## Table of elastic constant C12, estimated Vickers hardness and minimum optical phonon frequency for crystals that contain phosphorus

The following table contains the elastic constant C12, estimated Vickers hardness and minimum optical phonon frequency of 12 crystals that contain phosphorus. These values were obtained by calculation with PBE, run in VASP.

```
crystal	C12 (GPa)	estimated Vickers hardness (GPa)	min. optical phonon at Γ (cm⁻¹)
Al2In4As3P3 (P3m1)	41	5	33.44
Ga2InP3 (P3m1)	40	6	56.92
AlIn2As2P (I-4m2)	24	5	57.79
Al4As3P (R3m)	43	6	60.98
GaP (R-3m)	37	8	69.61
Al3Ga2InP6 (P31m)	51	7	83.82
GaBSbP (R3m)	40	9	84.70
Al4SbAsP2 (P-42m)	50	6	86.98
B4SbAsP2 (R3m)	51	18	93.98
AlBSbP (R3m)	42	9	99.39
B4Sb2AsP (P-42m)	63	16	134.92
Al4P3N (P-43m)	73	9	154.63
```

Of the crystals in the table, Al4P3N had the highest minimum optical phonon frequency, at 154.63 cm⁻¹, and Al2In4As3P3 the lowest, at 33.44 cm⁻¹. Crystals with a higher estimated Vickers hardness tended to have a higher minimum optical phonon frequency as well. This tendency did not hold for GaP and Al4SbAsP2. Although GaP had the higher estimated Vickers hardness (8 GPa against 6 GPa), its minimum optical phonon frequency of 69.61 cm⁻¹ was lower than the 86.98 cm⁻¹ of Al4SbAsP2. Calculations of this type could not tell whether each of the crystals was possible to make, and a number of them existed only on paper.